# Calculated density, volume per atom and density of states near the Fermi level for crystals of space group P6_3/mmc

For 17 crystals of space group P6_3/mmc I calculated the density, volume per atom and density of states near the Fermi level with optB86b-vdW, using VASP 6.6.1. The results are in the table.

```
crystal	density (g/cm³)	volume per atom (Å³)	DOS within 0.2 eV of the Fermi level (states/eV per atom)
InCu2	8.850	15.13	0.19
BaZnSi	4.826	26.47	0.30
TaSe2	8.599	21.82	0.80
TaC	12.237	13.09	0.42
LaZnSi	5.797	22.19	0.75
InAg2	9.637	18.99	0.25
InC	6.433	16.37	0.50
Ag	10.450	17.14	0.28
ZrC	5.605	15.29	0.10
Au	18.686	17.50	0.29
HgTe	7.786	35.00	0.58
W2N3	12.083	11.26	0.40
SrZnSi	4.250	23.58	0.22
InAu2	14.736	19.11	0.28
AgSiB	5.745	14.14	0.16
NbN	8.082	10.98	0.57
Ga2InAu2	10.529	20.45	0.35
```

- The density of states near the Fermi level ranges from 0.10 states/eV per atom for ZrC to 0.80 states/eV per atom for TaSe2.
- I see no clear relation between volume per atom and density of states near the Fermi level in this table.
- Going down the group in the series InCu2 0.19 states/eV per atom, InAg2 0.25 states/eV per atom, InAu2 0.28 states/eV per atom, the density of states near the Fermi level rises at every step.